Calculated distance to the site's neighbours, substitution energy and change in volume per atom of gold-doped crystals

Listed here are 9 gold-doped crystals together with their distance to the site's neighbours, substitution energy and change in volume per atom, each calculated with MACE-MPA-0+D3(BJ) in MACE 0.3.16.

```
crystal	crystal structure	defect	mean distance to neighbours (Å)	substitution energy (eV)	change in volume (%)
Cd4TeSeS2	P3m1	Au-doped, cell of 32 atoms	2.58	1.7	-0.538
MgZnCd2Te4	I-4	Au-doped, cell of 32 atoms	2.76	1.0	-0.200
Zn5Te4Se	R3m	Au-doped, cell of 40 atoms	2.71	1.2	0.668
SrTiO3	I4/mcm	Au-doped, cell of 40 atoms	2.05	11.0	1.239
MgSiN2	Pna2_1	Au-doped, cell of 32 atoms	2.25	5.0	1.380
Cu2ZnSnSe4	I-42m	Au-doped, cell of 32 atoms	2.57	0.7	1.475
ZrO2	P2_1/c	Au-doped, cell of 24 atoms	2.25	12.0	1.500
TiNiSn	I-4m2	Au-doped, +0.75% biaxial strain in the (001) plane, cell of 24 atoms	2.70	0.6	1.669
WS2	P6_3/mmc	Au-doped, cell of 24 atoms	2.51	5.1	2.373
```

On the whole, the substitution energy is lower where the distance to the site's neighbours is larger, though the tendency is not strict. The tendency does not hold for Au-doped MgZnCd2Te4 and Au-doped TiNiSn. Although the distance to the site's neighbours of Au-doped MgZnCd2Te4 is larger (2.76 Å, compared with 2.70 Å), its substitution energy of 1.0 eV is higher than the 0.6 eV of Au-doped TiNiSn. All defects are taken as neutral. Their energies are given for exchange of atoms with the pure elements.